## Table of maximum atomic spin moment, work function and density of states near the Fermi level: films that contain copper

The table below lists the maximum atomic spin moment, work function and density of states near the Fermi level of 16 films that contain copper, all calculated with PBEsol in VASP 6.6.1.

```json
[
  {"crystal": "NiCu(001)", "crystal structure": "–", "film": "8 Å, Cu at the surface", "max. spin moment of an atom (μB)": 0.30, "work function (eV)": 4.47, "DOS within 0.2 eV of the Fermi level (states/eV per atom)": 1.225},
  {"crystal": "Mg2Zn3CuO6(10-10)", "crystal structure": "–", "film": "10 Å, Cu at the surface", "max. spin moment of an atom (μB)": 0.34, "work function (eV)": 5.80, "DOS within 0.2 eV of the Fermi level (states/eV per atom)": 0.380},
  {"crystal": "CoCuSn2(11-20)", "crystal structure": "P-3m1", "film": "4.0 Å", "max. spin moment of an atom (μB)": 0.52, "work function (eV)": 4.52, "DOS within 0.2 eV of the Fermi level (states/eV per atom)": 0.885},
  {"crystal": "CoCu3(11-20)", "crystal structure": "R-3m", "film": "3.7 Å", "max. spin moment of an atom (μB)": 1.85, "work function (eV)": 4.52, "DOS within 0.2 eV of the Fermi level (states/eV per atom)": 0.644},
  {"crystal": "SrMnCuAs2(100)", "crystal structure": "I-4m2", "film": "6.0 Å", "max. spin moment of an atom (μB)": 3.41, "work function (eV)": 3.86, "DOS within 0.2 eV of the Fermi level (states/eV per atom)": 0.627},
  {"crystal": "CoCu5Pt(010)", "crystal structure": "Cm", "film": "3.9 Å", "max. spin moment of an atom (μB)": 1.87, "work function (eV)": 4.71, "DOS within 0.2 eV of the Fermi level (states/eV per atom)": 0.765},
  {"crystal": "Co2Cu(10-10)", "crystal structure": "P-3m1", "film": "8.5 Å", "max. spin moment of an atom (μB)": 1.79, "work function (eV)": 4.59, "DOS within 0.2 eV of the Fermi level (states/eV per atom)": 0.890},
  {"crystal": "CoCu2Ag(11-20)", "crystal structure": "P3m1", "film": "3.9 Å", "max. spin moment of an atom (μB)": 1.88, "work function (eV)": 4.51, "DOS within 0.2 eV of the Fermi level (states/eV per atom)": 0.621},
  {"crystal": "Mn2Cu3(100)", "crystal structure": "C2/m", "film": "11.0 Å", "max. spin moment of an atom (μB)": 3.75, "work function (eV)": 4.13, "DOS within 0.2 eV of the Fermi level (states/eV per atom)": 0.831},
  {"crystal": "Ni6CuPt(111)", "crystal structure": "–", "film": "8 Å, Pt at the surface", "max. spin moment of an atom (μB)": 0.57, "work function (eV)": 5.42, "DOS within 0.2 eV of the Fermi level (states/eV per atom)": 1.582},
  {"crystal": "CoCu(10-10)", "crystal structure": "P-3m1", "film": "6.5 Å", "max. spin moment of an atom (μB)": 1.73, "work function (eV)": 4.83, "DOS within 0.2 eV of the Fermi level (states/eV per atom)": 0.808},
  {"crystal": "CoCuAg2(100)", "crystal structure": "Ama2", "film": "4.3 Å", "max. spin moment of an atom (μB)": 1.69, "work function (eV)": 4.71, "DOS within 0.2 eV of the Fermi level (states/eV per atom)": 0.999},
  {"crystal": "MnAlCdCu(110)", "crystal structure": "P4mm", "film": "6.0 Å", "max. spin moment of an atom (μB)": 3.37, "work function (eV)": 4.43, "DOS within 0.2 eV of the Fermi level (states/eV per atom)": 0.731},
  {"crystal": "Sr2CoCu2S2O2(100)", "crystal structure": "I4/mmm", "film": "7.6 Å", "max. spin moment of an atom (μB)": 2.17, "work function (eV)": 3.90, "DOS within 0.2 eV of the Fermi level (states/eV per atom)": 0.428},
  {"crystal": "CoCu2(110)", "crystal structure": "I4/mmm", "film": "8.7 Å", "max. spin moment of an atom (μB)": 1.76, "work function (eV)": 4.66, "DOS within 0.2 eV of the Fermi level (states/eV per atom)": 0.896},
  {"crystal": "CoCuAg(11-20)", "crystal structure": "P3m1", "film": "4.0 Å", "max. spin moment of an atom (μB)": 1.89, "work function (eV)": 4.48, "DOS within 0.2 eV of the Fermi level (states/eV per atom)": 0.888}
]
```

Taken as a whole, the entries with a larger work function show a smaller maximum atomic spin moment in most cases. CoCu5Pt(010) and NiCu(001) run counter to this tendency. CoCu5Pt(010) has the larger work function of the two, 4.71 eV against 4.47 eV, but a larger maximum atomic spin moment, 1.87 μB against 0.30 μB.